Crystals that contain lead: elastic constant C12, elastic constant C44 and maximum zone-centre phonon frequency without LO shift

The table lists the elastic constant C12, elastic constant C44 and maximum zone-centre phonon frequency without LO shift of 8 crystals that contain lead. All values were calculated with PBEsol in the unnamed code.

```
crystal    structure  C12 (GPa)  C44 (GPa)  max. phonon at Γ, no LO shift (cm⁻¹)
Zn3PbTe4      P6_3mc       32.3          1                                 177.6
Pb4Bi2O       I4/mmm       31.6          4                                 140.1
PtPbTeSe      P4/mmm       99.5         12                                 176.9
La5Pb3Br    P6_3/mcm       41.7         30                                 168.5
PbSb2O6           R3       48.6         32                                 694.2
SnPb6S7         R-3m       30.8         51                                 234.1
SrTi2PbO6     P4/mmm      115.2        107                                 723.1
Si5PbC6         P3m1      112.0        116                                 932.5
```

In most cases, the crystal with the higher maximum zone-centre phonon frequency without LO shift also has the higher elastic constant C44. Compare Zn3PbTe4 with La5Pb3Br. The maximum zone-centre phonon frequency without LO shift is higher for Zn3PbTe4 (177.6 cm⁻¹ against 168.5 cm⁻¹). The elastic constant C44 is lower for Zn3PbTe4 (1 GPa against 30 GPa). This runs against the tendency. No crystal in the table has an elastic constant C44 above that of Si5PbC6, which is 116 GPa. None has an elastic constant C44 below that of Zn3PbTe4, which is 1 GPa.